How point defects in crystals that contain gallium compare: maximum gap near the Fermi level, change in volume per atom, maximum atomic spin moment and distance to the site's neighbours

The table lists 20 point defects in crystals that contain gallium. For each one it gives the maximum gap near the Fermi level, change in volume per atom, maximum atomic spin moment and distance to the site's neighbours. All values were calculated with PBEsol in the unnamed plane-wave code.

```
crystal      crystal structure                      defect  max. gap near the Fermi level (eV)  change in volume (%)  max. spin moment of an atom (μB)  mean distance to neighbours (Å)
Sc2AlGaO6                   R3  Si-doped, cell of 40 atoms                                4.30                  -1.0                             0.069                           1.8361
LuAlGa2O6                   R3  Mg-doped, cell of 40 atoms                                3.37                   1.8                             0.071                           2.0601
Al3GaO6                     R3  Cd-doped, cell of 40 atoms                                4.10                   2.2                             0.107                           2.1807
ScGaIn2O6                   R3  Cd-doped, cell of 40 atoms                                1.98                   2.4                             0.107                           2.2164
Sc2GaInO6                   R3  Cd-doped, cell of 40 atoms                                2.83                   2.4                             0.108                           2.2245
AlGaO3                      Cm  Zn-doped, cell of 30 atoms                                3.10                   0.6                             0.114                           2.0585
AlGa3O6                     R3  Zn-doped, cell of 40 atoms                                3.10                   0.4                             0.120                           2.0586
AlGa2InO6                   R3  Cd-doped, cell of 40 atoms                                2.04                   2.6                             0.122                           2.1898
LaGaO3                    R-3c  Cd-doped, cell of 30 atoms                                3.27                   3.6                             0.130                           2.1484
Al2GaInN4                P-42m  Si-doped, cell of 32 atoms                                0.78                   4.7                             0.150                           2.3218
GaInO3                    C2/m                    12.5% Zn                                1.46                   0.6                             0.160                           1.9319
NbGaO4                    C2/m  Sn-doped, cell of 36 atoms                                3.48                   2.0                             0.161                           2.0578
GaAgSe2                  I-42d   P-doped, cell of 32 atoms                                0.22                  -1.0                             0.164                           2.3495
GaCuW2O8                    P2                     3.12% N                                0.76                   0.1                             0.250                           1.9121
Al3GaIn2N6                  Cm   C-doped, cell of 36 atoms                                1.27                   0.9                             0.297                           2.0247
GaP                zinc blende   W-doped, cell of 32 atoms                                0.61                   0.3                             0.450                           2.3259
Cs2LiGaH4F2               C2/m  Ti-doped, cell of 40 atoms                                0.96                   2.6                             0.547                           1.8878
InGaZnO4                   R3m   V-doped, cell of 28 atoms                                1.43                  -2.1                             1.534                           2.0366
GaN                zinc blende  Fe-doped, cell of 32 atoms                                0.92                   0.1                             3.377                           1.9534
MnGa2Se4                   I-4  Al-doped, cell of 35 atoms                                0.67                  -0.6                             4.040                           2.4213
```

- In most cases, the crystal with the larger maximum gap near the Fermi level has the smaller maximum atomic spin moment.
- Not every crystal fits. Sn-doped NbGaO4 has a larger maximum gap near the Fermi level than Cd-doped ScGaIn2O6, 3.48 eV against 1.98 eV. Yet its maximum atomic spin moment is larger, 0.161 μB against 0.107 μB.
- Al-doped MnGa2Se4 has the largest maximum atomic spin moment in the table, at 4.040 μB. Si-doped Sc2AlGaO6 has the smallest, at 0.069 μB.
- The 13 crystals that contain oxygen have a mean maximum atomic spin moment of 0.235 μB. The others average 1.289 μB.